**Calculated electron affinity and band gap of films that contain magnesium**

For 16 films that contain magnesium, electron affinity and band gap were calculated with HSE06, using the unnamed plane-wave code. The crystal structures were relaxed beforehand with PBE.

| crystal | crystal structure | film | electron affinity (eV) | band gap (eV) |
|---|---|---|---|---|
| Mg3Zn4Cd2O9(010) | – | 15 Å, Cd at the surface | 3.8 | 2.27 |
| MgZn3Cd2O6(100) | C2 | 15.2 Å | 4.4 | 2.22 |
| Mg2TiSiO6(0001) | – | 9 Å, Si at the surface | 3.3 | 5.07 |
| Mg2TiGeO6(0001) | – | 9 Å, Ge at the surface | 3.2 | 5.08 |
| MgZn2O3(010) | Imm2 | 4.9 Å | 3.4 | 3.42 |
| MgSe(110) | rock salt | 11.7 Å | 3.5 | 2.05 |
| MgWO4(010) | P2/c | 5.8 Å | 2.9 | 5.42 |
| Mg3Zn2O5(001) | Immm | 15.1 Å | 3.8 | 2.74 |
| MgO(110) | rock salt | 10.5 Å | 2.1 | 3.43 |
| MgSnO3(11-20) | R-3 | 10.7 Å | 5.1 | 2.78 |
| ScAlMgO4(11-20) | R3m | 4.9 Å | 1.7 | 4.70 |
| MgTiO3(0001) | – | 9 Å, Ti at the surface | 1.5 | 3.62 |
| Mg2SnO4(100) | Pbam | 10.4 Å | 4.4 | 3.29 |
| Mg2ZnO3(001) | Immm | 18.2 Å | 2.4 | 2.92 |
| MgCd3O4(010) | Cm | 8.9 Å | 4.4 | 2.22 |
| Mg2TiSnO6(0001) | – | 9 Å, Sn at the surface | 3.0 | 3.59 |

Of all crystals here, MgSnO3(11-20) has the largest electron affinity and MgTiO3(0001) the smallest. The electron affinity and the band gap tend to move in opposite directions: a larger electron affinity mostly comes with a smaller band gap. The trend fails for MgSnO3(11-20) against MgSe(110). Electron affinity: 5.1 eV and 3.5 eV. Band gap: 2.78 eV and 2.05 eV. So MgSnO3(11-20) has the larger electron affinity, yet its band gap is larger. Mean electron affinity: 4.2 eV for the 3 crystals that contain cadmium, 3.1 eV for the rest.